Below are 13 crystals that contain aluminium with their band gaps, as calculated in the unnamed code with r2SCANh. The crystal structures had been relaxed with PBE before these calculations. The mean atomic mass in the table comes straight from the formula, not from the calculations.

| crystal | structure | band gap (eV) | mean atomic mass (u) |
|---|---|---|---|
| LuSc3Al2Ga2O12 | R3 | 5.9 | 35 |
| TaAlO4 | Cmc2_1 | 4.7 | 45 |
| Sc2Al4GaInO12 | P-1 | 3.6 | 29 |
| ScAl2InO6 | P2_1/c | 3.3 | 31 |
| La2AlFeO6 | R-3 | 3.2 | 46 |
| Al5GaAs3P3 | P31m | 2.2 | 44 |
| AlGaAsP | Cm | 2.1 | 51 |
| ScAlN2 | C2 | 2.1 | 25 |
| Al2Ga4As3P3 | Cm | 2.0 | 54 |
| ScAlN2 | R-3m | 1.9 | 25 |
| GaAlAs2 | Cm | 1.7 | 62 |
| Sc3AlN4 | C2/m | 1.3 | 27 |
| Sc2AlN3 | I4/mmm | 1.3 | 26 |

In this table the band gap and the mean atomic mass do not seem to be related in any clear way.